Values of electron affinity and band gap are given for 10 films with (010) faces. They were obtained from PBE0@PBE calculations run in GPAW. The atomic positions and cell shapes come from an earlier relaxation with PBE.

```
crystal	crystal structure	film	electron affinity (eV)	band gap (eV)
YF3(010)	Pnma	6.9 Å	1.213	10.12
YTaO4(010)	P2/c	16.6 Å	2.442	6.73
MgBe3O4(010)	Cm	5.7 Å	1.335	6.48
ZrHfO4(010)	Pc	15.9 Å	2.446	6.41
SiO2(010)	Cc	13.2 Å	4.001	4.30
GeSnO4(010)	P2_1/c	9.4 Å	6.010	3.78
Zn2CdSe3(010)	Imm2	6.2 Å	3.554	3.24
Pb5SeS4(010)	C2/m	4.3 Å	2.608	3.11
Al2GaInN4(010)	Cm	4.9 Å	3.693	2.83
AlGa2P3(010)	Imm2	11.7 Å	3.758	2.54
```

Of the crystals listed, GeSnO4(010) has the largest electron affinity (6.010 eV) and YF3(010) the smallest (1.213 eV). The table shows a broad inverse relation between band gap and electron affinity: a larger band gap usually accompanies a smaller electron affinity. A deviation: SiO2(010) has band gap 4.30 eV and electron affinity 4.001 eV, while Pb5SeS4(010) has band gap 3.11 eV and electron affinity 2.608 eV. Although the band gap of SiO2(010) is larger, its electron affinity is larger.